We calculated the densities of states near the Fermi level of 8 crystals of space group P4mm with PBE, running the calculations in VASP 6.6.1. The table gathers the results. The mean atomic mass is listed for convenience. It is taken from the formula, not from the calculations.

```
crystal      DOS within 0.2 eV of the Fermi level (states/eV per atom)  mean atomic mass (u)
Au4SbAs                                                           0.43                164.09
La2Ga4Pd3Ir                                                       0.84                106.82
NiPtIr3Si5                                                        0.53                 97.09
La2Pd3IrSi4                                                       0.56                 90.16
Ge2Sn2TeO                                                         0.56                 87.71
Hf3MoC2N2                                                         0.41                 85.43
AlW2Si3                                                           0.35                 79.82
Zn4SbAs                                                           0.35                 76.37
```

A mean density of states near the Fermi level of 0.64 states/eV per atom for the 3 crystals that contain iridium stands against 0.42 states/eV per atom for all the others. There is a tendency here, though not a strict law. A higher density of states near the Fermi level generally goes with a higher mean atomic mass. The trend breaks for La2Pd3IrSi4 and Au4SbAs: La2Pd3IrSi4 has a higher density of states near the Fermi level (0.56 states/eV per atom, against 0.43 states/eV per atom for Au4SbAs), but the mean atomic mass of La2Pd3IrSi4 is lower, at 90.16 u against 164.09 u.